**Crystals that contain hafnium compared by minimum direct gap, density and mean nearest-neighbour distance**

This entry covers 9 crystals that contain hafnium. Their minimum direct gap, density and mean nearest-neighbour distance were calculated with r2SCAN+D3(BJ), using the unnamed plane-wave code.

| crystal | minimum direct gap (eV) | density (g/cm³) | mean nearest-neighbour distance (Å) |
|---|---|---|---|
| Hf2AlPt2Sb (I-42d) | 1.2 | 12.245 | 2.66 |
| Zr2Hf3Se7S3 (P3m1) | 1.3 | 6.186 | 2.63 |
| HfSeS (P2/m) | 1.1 | 6.715 | 2.58 |
| HfSeS (C2/m) | 0.9 | 6.689 | 2.58 |
| ZrHf3S8 (P-3m1) | 1.4 | 5.444 | 2.54 |
| HfS2 (CdI2 type) | 2.2 | 6.008 | 2.54 |
| HfO2 (fluorite) | 4.3 | 10.870 | 2.19 |
| KLaHf2O6 (I-42m) | 4.7 | 7.746 | 2.18 |
| HfO2 (I4_1/amd) | 5.3 | 8.360 | 2.06 |

The mean nearest-neighbour distance ranges from 2.06 Å for HfO2 (I4_1/amd) to 2.66 Å for Hf2AlPt2Sb. A larger minimum direct gap usually goes with a smaller mean nearest-neighbour distance here. This is a tendency, not a strict rule. Compare Hf2AlPt2Sb with HfSeS (C2/m). The minimum direct gap of Hf2AlPt2Sb is larger, at 1.2 eV versus 0.9 eV. Its mean nearest-neighbour distance, at 2.66 Å versus 2.58 Å, is larger all the same.